### Calculated values of band gaps for crystals that contain lutetium

The table lists the band gaps of 13 crystals that contain lutetium, calculated with HSE06@PBE in GPAW. Before these calculations, the structures were relaxed with PBE. The mean atomic masses were derived from the formulas alone.

| crystal | band gap (eV) | mean atomic mass (u) |
|---|---|---|
| LaLuS3 (P2_1/m) | 2.85 | 82.01 |
| CsLuTeSe (Pmm2) | 2.25 | 128.61 |
| CsRbLu2Se4 (P1) | 2.83 | 110.53 |
| La2LuYO6 (Pm) | 5.83 | 63.77 |
| Rb2LaLuS4 (C2/m) | 3.38 | 76.63 |
| LuGa3O6 (Cm) | 4.02 | 48.01 |
| LuTaSi2O8 (I-4m2) | 5.46 | 45.01 |
| Ba2LuNbO6 (Fm-3m) | 4.83 | 63.85 |
| Lu2AlGaO6 (Cm) | 5.15 | 54.26 |
| LuInO3 (C2/m) | 4.15 | 67.56 |
| LaLuO3 (C2/m) | 5.68 | 72.38 |
| LuYSi2O7 (C2) | 6.52 | 39.28 |
| RbLuSO (R3m) | 3.15 | 77.12 |

- Crystals with a larger band gap mostly had a lower mean atomic mass.
- LaLuO3 (band gap 5.68 eV, mean atomic mass 72.38 u) and LuGa3O6 (band gap 4.02 eV, mean atomic mass 48.01 u) did not fit: the crystal with the larger band gap had the higher mean atomic mass.
- The 9 crystals that contain oxygen had a mean band gap of 4.98 eV. The others had a mean of 2.83 eV.